I calculated the volume per atom and maximum atomic spin moment of 16 crystals that contain ruthenium with LDA, using VASP 6.6.1, and the values are collected below.

```
crystal     structure  volume per atom (Å³)  max. spin moment of an atom (μB)
EuRu4P12         Im-3                 14.97                               6.4
Fe7Ru           Im-3m                 10.89                               2.0
Co7Ru           Im-3m                 10.68                               1.6
Fe3RuSn4           R3                 15.53                               1.4
Sr2ZrRuO6        I4/m                 12.50                               1.3
CoRu5           P-6m2                 12.66                               0.9
Sr2CaRu3O9       Cmmm                 11.48                               0.7
ZrRuPb2O6        Pmm2                 12.97                               0.5
CeRuPO         P4/nmm                 15.23                               0.4
CoRuAs         P4/nmm                 12.52                               0.4
SrCaRu2O6        Imm2                 11.24                               0.3
CoRuSiGe       Pmn2_1                 12.83                               0.3
TaAlCoRu         Pmmm                 13.36                               0.3
Sr2ZrRuO6      P4/mcc                 12.52                               0.0
La2AlRuO6       Fm-3m                 11.10                               0.0
CoPdRu2Si2      P-6m2                 12.38                               0.0
```

There is no clear pattern connecting the maximum atomic spin moment with the volume per atom in these data.